# Data for point defects in crystals that contain oxygen: gap between filled and empty levels and outward shift of the neighbours

Below are 14 point defects in crystals that contain oxygen with their gap between filled and empty levels and outward shift of the neighbours. All values are calculated, with PBEsol in VASP 6.6.1.

| crystal | crystal structure | defect | gap between filled and empty levels (eV) | mean outward shift of neighbours (Å) |
|---|---|---|---|---|
| SiGeO4 | P2_1 | O vacancy (site 3 of 4), cell of 23 atoms | 3.9 | -0.30 |
| AlGa2InO6 | R3 | Al-on-In antisite, cell of 40 atoms | 2.6 | -0.17 |
| TiSiO4 | F-43m | Si-on-Ti antisite, cell of 24 atoms | 3.7 | -0.15 |
| LuScAlInO6 | R3 | Al-on-Sc antisite, cell of 40 atoms | 3.3 | -0.12 |
| MgZn2O3 | Pmm2 | O vacancy (site 4 of 4), cell of 23 atoms | 1.0 | -0.09 |
| LaAlO3 | R-3c | Al-on-La antisite, cell of 40 atoms | 4.3 | -0.07 |
| Ba3ZrSn2O9 | P4/mmm | Zr-on-Sn antisite, cell of 30 atoms | 2.7 | 0.01 |
| BaSr2Hf3O9 | P4/mmm | Hf vacancy (site 1 of 2), cell of 29 atoms | 0.0 | 0.06 |
| TiMnO3 | R3c | Mn-on-Ti antisite, cell of 40 atoms | 0.1 | 0.07 |
| Ga2O3 | Ia-3 | Ga vacancy (site 1 of 2), cell of 39 atoms | 0.1 | 0.13 |
| AlCuO2 | P6_3/mmc | Al vacancy, cell of 31 atoms | 0.0 | 0.13 |
| CrGaO3 | R3c | Cr vacancy, cell of 39 atoms | 0.0 | 0.14 |
| Sc2AlGaO6 | R3 | Sc vacancy (site 2 of 2), cell of 39 atoms | 0.0 | 0.18 |
| ZrHf3O8 | P2/m | Hf vacancy (site 1 of 2), cell of 23 atoms | 0.0 | 0.19 |

The outward shift of the neighbours and the gap between filled and empty levels tend to move in opposite directions, with some exceptions. The tendency does not hold for the Al-on-La antisite in LaAlO3 and the Al-on-In antisite in AlGa2InO6. The outward shift of the neighbours of the Al-on-La antisite in LaAlO3 is larger (-0.07 Å against -0.17 Å), but its gap between filled and empty levels (4.3 eV) is larger than that of the Al-on-In antisite in AlGa2InO6 (2.6 eV).